The table lists the electron affinity, band gap and layer spacing of 9 sheets that contain selenium, calculated with rVV10 in the unnamed code.

```
crystal                       form  electron affinity (eV)  band gap (eV)  layer spacing (Å)
BiSbTeSe2  turned 180°, Se over Se                    5.03          0.593             10.889
GaSe                      3 layers                    4.62          0.815              8.003
ScSiSe3                   2 layers                    5.02          1.226              6.665
WSe2                      3 layers                    3.92          1.110              6.603
HfSe2                     2 layers                    5.15          0.511              6.358
Al2Se5                    2 layers                    4.17          1.280              6.299
PtSnSe4                   2 layers                    4.92          0.654              5.620
PtSe2                     2 layers                    4.83          0.327              5.314
PbSeO3                    3 layers                    3.18          2.816              4.209
```

The electron affinity was largest for HfSe2, with 5.15 eV, and smallest for PbSeO3, with 3.18 eV. The electron affinity mostly fell as the band gap rose across the table. BiSbTeSe2 (band gap 0.593 eV, electron affinity 5.03 eV) and PtSe2 (band gap 0.327 eV, electron affinity 4.83 eV) did not fit: the crystal with the larger band gap had the larger electron affinity. ScSiSe3 and GaSe formed a further exception. ScSiSe3 had the larger band gap (1.226 eV against 0.815 eV), yet its electron affinity was larger (5.02 eV against 4.62 eV).